Single layers compared by electron affinity and ionisation energy

Here we look at 13 single layers. For each one, the table gives the electron affinity and ionisation energy, calculated with vdW-DF-cx using SIESTA 5.4.2. The crystal structures themselves come from an earlier relaxation with PBE+D3(BJ), a separate method.

```json
[
  {"crystal": "SnS2", "electron affinity (eV)": 5.3, "ionisation energy (eV)": 6.8},
  {"crystal": "Sn2SeS3", "electron affinity (eV)": 5.3, "ionisation energy (eV)": 6.5},
  {"crystal": "Ti2Sn3S10", "electron affinity (eV)": 5.6, "ionisation energy (eV)": 6.4},
  {"crystal": "Hf2TiSnS8", "electron affinity (eV)": 5.8, "ionisation energy (eV)": 6.4},
  {"crystal": "InS", "electron affinity (eV)": 4.3, "ionisation energy (eV)": 6.3},
  {"crystal": "HfS2", "electron affinity (eV)": 5.1, "ionisation energy (eV)": 6.3},
  {"crystal": "Ga3SeS2", "electron affinity (eV)": 3.7, "ionisation energy (eV)": 6.0},
  {"crystal": "WMoS4", "electron affinity (eV)": 4.2, "ionisation energy (eV)": 6.0},
  {"crystal": "Bi2Te2Se", "electron affinity (eV)": 4.5, "ionisation energy (eV)": 5.5},
  {"crystal": "ZrHfTiSe6", "electron affinity (eV)": 5.3, "ionisation energy (eV)": 5.4},
  {"crystal": "Sb2Se3", "electron affinity (eV)": 4.3, "ionisation energy (eV)": 5.2},
  {"crystal": "Sb2Te3", "electron affinity (eV)": 4.2, "ionisation energy (eV)": 5.0},
  {"crystal": "MnBi2Te4", "electron affinity (eV)": 3.9, "ionisation energy (eV)": 4.7}
]
```

Crystals with a larger electron affinity mostly have a higher ionisation energy as well. The trend is not followed by ZrHfTiSe6 and InS. The electron affinity of ZrHfTiSe6 is larger (5.3 eV, against 4.3 eV for InS), while the ionisation energy of ZrHfTiSe6, at 5.4 eV, is lower than the 6.3 eV of InS. The crystals that contain sulfur, 8 in all, have a mean ionisation energy of 6.3 eV, while the other crystals have a mean of 5.2 eV.